This memo reports lattice parameter a and density for 14 crystals with the fcc structure. All values come from PBEsol+D3(BJ) calculations in GPAW 26.7.0.

| crystal | a (Å) | density (g/cm³) |
|---|---|---|
| Pt | 3.88 | 22.2 |
| Rh | 3.76 | 12.9 |
| Ni | 3.45 | 9.5 |
| Sb | 4.62 | 8.2 |
| Hf | 4.37 | 14.2 |
| Al | 3.97 | 2.9 |
| Ti | 3.98 | 5.1 |
| Sr | 5.81 | 3.0 |
| Pb | 4.84 | 12.1 |
| Zn | 3.77 | 8.1 |
| Pd | 3.83 | 12.5 |
| Ag | 3.99 | 11.3 |
| Ir | 3.80 | 23.3 |
| Cu | 3.52 | 9.6 |

In this set the lattice parameter a does not follow the density in any clear way. Sr has the largest lattice parameter a in the table, at 5.81 Å, and Ni the smallest, at 3.45 Å.